# Formation energy and density of states near the Fermi level of crystals that contain zinc

Below are 9 crystals that contain zinc with their formation energy and density of states near the Fermi level. The values come from PBE calculations run in SIESTA. Unlike the other columns, the mean atomic mass needs no calculation. The formula fixes it.

```
crystal    structure  formation energy (eV/atom)  mean atomic mass (u)  DOS within 0.2 eV of the Fermi level (states/eV per atom)
ZnRuB4          Pmm2                      0.1591                 34.95                                                      0.381
Zn3FeC4         Immm                      0.7786                 37.50                                                      0.312
Na6ZnCd2        C2/m                      0.0056                 47.57                                                      0.457
ZnSiAs2          R3m                     −0.0532                 60.83                                                      0.148
ZnGeSn2P4        I-4                      0.0497                 62.42                                                      0.498
Zn4NiCu       P6/mmm                     −0.0986                 63.96                                                      0.287
Zn5In            R32                      0.1290                 73.62                                                      0.208
Zn2CoAu       P4/mmm                     −0.1047                 96.67                                                      0.473
Zn3Pt4Ge3       P2/m                     −0.3271                119.43                                                      0.270
```

There is a broad trend in the table. A higher formation energy tends to go with a lower mean atomic mass, though not in every case. Zn5In and ZnSiAs2 go against this. Although Zn5In has the higher formation energy of the two (0.1290 eV/atom and −0.0532 eV/atom), its mean atomic mass of 73.62 u is higher than the 60.83 u of ZnSiAs2. Zn3FeC4 has the highest formation energy in the table, 0.7786 eV/atom. The lowest formation energy belongs to Zn3Pt4Ge3, at −0.3271 eV/atom.